### Lattice parameter a and band gap for a set of crystals of space group F-43m that contain oxygen

The data set covers 8 crystals of space group F-43m that contain oxygen. For each of them it gives the lattice parameter a and band gap, calculated with PBEsol using CP2K.

```
crystal,a (Å),band gap (eV)
SrCaZrTiO6,8.012,2.38
KSrTaNbO6,8.013,0.00
ZrSiO4,8.272,4.96
K2GaBO4,7.601,3.25
KBaHfNbO6,8.171,2.29
SrCaFePbO6,8.081,0.00
KBaZrNbO6,8.229,2.17
KBaNbSnO6,8.200,2.66
```

Of all entries, ZrSiO4 has the largest lattice parameter a (8.272 Å) and K2GaBO4 the smallest (7.601 Å). In this table, lattice parameter a and band gap show no clear relation. Of the entries, 3 contain barium. Their mean lattice parameter a is 8.200 Å, while the remaining crystals average 7.996 Å.

The band gaps here come from PBEsol, which usually gives smaller values than are measured.